### Density and volume per atom of crystals of two elements

The table below lists density and volume per atom for 21 crystals of two elements, calculated with PBE in the unnamed plane-wave code. The mean atomic mass needs no calculation. It is fixed by the formula. PBE usually gives volumes slightly larger than measured, and so densities slightly too low.

```json
[
  {"crystal": "TaN (WC type)", "density (g/cm³)": 14.8, "mean atomic mass (u)": 97.5, "volume per atom (Å³)": 10.9},
  {"crystal": "Pt3Ge5 (Pm-3m)", "density (g/cm³)": 10.9, "mean atomic mass (u)": 118.5, "volume per atom (Å³)": 18.1},
  {"crystal": "Ru5Mo (P-6m2)", "density (g/cm³)": 11.8, "mean atomic mass (u)": 100.2, "volume per atom (Å³)": 14.1},
  {"crystal": "CuSn4 (I4/m)", "density (g/cm³)": 7.3, "mean atomic mass (u)": 107.7, "volume per atom (Å³)": 24.6},
  {"crystal": "BiH2 (P6/mmm)", "density (g/cm³)": 4.4, "mean atomic mass (u)": 70.3, "volume per atom (Å³)": 26.6},
  {"crystal": "Ti3Br (Fm-3m)", "density (g/cm³)": 5.3, "mean atomic mass (u)": 55.9, "volume per atom (Å³)": 17.4},
  {"crystal": "RbBr (CsCl type)", "density (g/cm³)": 3.7, "mean atomic mass (u)": 82.7, "volume per atom (Å³)": 36.9},
  {"crystal": "TaSi3 (Cu3Au type)", "density (g/cm³)": 7.5, "mean atomic mass (u)": 66.3, "volume per atom (Å³)": 14.7},
  {"crystal": "In5P3 (Pm-3m)", "density (g/cm³)": 5.9, "mean atomic mass (u)": 83.4, "volume per atom (Å³)": 23.3},
  {"crystal": "Mo5Si (P-3m1)", "density (g/cm³)": 9.3, "mean atomic mass (u)": 84.6, "volume per atom (Å³)": 15.2},
  {"crystal": "LaBr3 (Cu3Au type)", "density (g/cm³)": 5.7, "mean atomic mass (u)": 94.7, "volume per atom (Å³)": 27.6},
  {"crystal": "IrSe (rock salt)", "density (g/cm³)": 12.9, "mean atomic mass (u)": 135.6, "volume per atom (Å³)": 17.5},
  {"crystal": "TaW4 (I4/m)", "density (g/cm³)": 18.0, "mean atomic mass (u)": 183.3, "volume per atom (Å³)": 16.9},
  {"crystal": "TiB2 (P6_3/mmc)", "density (g/cm³)": 4.1, "mean atomic mass (u)": 23.2, "volume per atom (Å³)": 9.4},
  {"crystal": "Ru4B (P6/mmm)", "density (g/cm³)": 7.8, "mean atomic mass (u)": 83.0, "volume per atom (Å³)": 17.6},
  {"crystal": "TeO (P4/nmm)", "density (g/cm³)": 7.1, "mean atomic mass (u)": 71.8, "volume per atom (Å³)": 16.8},
  {"crystal": "SnSe (I4/mmm)", "density (g/cm³)": 5.9, "mean atomic mass (u)": 98.8, "volume per atom (Å³)": 27.6},
  {"crystal": "HgS (zinc blende)", "density (g/cm³)": 7.2, "mean atomic mass (u)": 116.3, "volume per atom (Å³)": 26.9},
  {"crystal": "Zr7O16 (P1)", "density (g/cm³)": 5.1, "mean atomic mass (u)": 38.9, "volume per atom (Å³)": 12.8},
  {"crystal": "BeS5 (P6/mmm)", "density (g/cm³)": 2.5, "mean atomic mass (u)": 28.2, "volume per atom (Å³)": 18.9},
  {"crystal": "NaC3 (Cmcm)", "density (g/cm³)": 2.0, "mean atomic mass (u)": 14.8, "volume per atom (Å³)": 12.4}
]
```

Crystals with a higher density mostly have a higher mean atomic mass as well. TaSi3 and LaBr3 do not fit this pattern. Density is higher for TaSi3 (7.5 g/cm³ against 5.7 g/cm³), while its mean atomic mass is lower (66.3 u against 94.7 u). Although the atoms of LaBr3 are heavier than those of TaSi3, LaBr3 is the less dense crystal. Its atoms take up more room, 27.6 Å³ against 14.7 Å³ per atom, and this outweighs the higher mass. Values of density range from 2.0 g/cm³ for NaC3 to 18.0 g/cm³ for TaW4. Mean density is 13.4 g/cm³ for the 3 crystals that contain tantalum and 6.6 g/cm³ for the rest.